Computed band gaps of crystals that contain germanium

Calculations with LDA in GPAW were carried out for 10 crystals that contain germanium. The table lists the resulting band gaps. Before these calculations, all structures were relaxed with PBEsol. Unlike the other columns, the mean atomic mass came directly from the composition.

| crystal | structure | band gap (eV) | mean atomic mass (u) |
|---|---|---|---|
| Sc2SiGeO7 | Cm | 4.4 | 28 |
| Li4GeO4 | Cmcm | 4.2 | 18 |
| ZrSiGe2O8 | P3m1 | 3.1 | 33 |
| HfSiGe2O8 | Immm | 2.3 | 40 |
| ZnGeN2 | Pna2_1 | 2.0 | 42 |
| Hf4AlGe | I422 | 0.0 | 136 |
| Ti4Si3Ge | P2/m | 0.0 | 44 |
| PdPtGe2 | Pmn2_1 | 0.0 | 112 |
| Ti5W3Si6Ge2 | Pmm2 | 0.0 | 69 |
| Ti8Si5Ge3 | Pm | 0.0 | 46 |

Crystals with a higher mean atomic mass generally had a smaller band gap. Sc2SiGeO7 and Li4GeO4 went against this trend. Sc2SiGeO7 had the higher mean atomic mass of the two (28 u against 18 u), yet its band gap was larger: 4.4 eV against 4.2 eV. The mean band gap was 3.5 eV among the 4 crystals that contain oxygen and 0.3 eV among the rest. Whether each of these crystals could be synthesised was outside what the calculations showed. Some had been proposed only on paper.